In this example, UPET 0.3.1 and PET-OMat-S were used to calculate the formation energy and mean nearest-neighbour distance for 10 crystals of three elements, and the results are collected in the table below.

```
crystal,structure,formation energy (eV/atom),mean nearest-neighbour distance (Å)
K2MnTe2,Ibam,-0.78,3.09
BiAsSe4,Cm,0.01,2.62
LiInSn,half-Heusler,-0.12,2.84
Mg10CdPb,P-62m,-0.03,3.17
Al5GaAs6,Cm,-0.45,2.48
ErTiC4,Pmmm,0.12,1.85
TaWN2,P3m1,-0.42,1.98
TiVC2,R-3m,-0.69,2.11
Ta4AsP3,C2,-0.81,2.54
TiSi5C6,P3m1,-0.19,1.91
```

A quick scan shows that the formation energy ranges from −0.81 eV/atom for Ta4AsP3 up to 0.12 eV/atom for ErTiC4. Next, look at formation energy against mean nearest-neighbour distance. Here the values do not follow any clear pattern.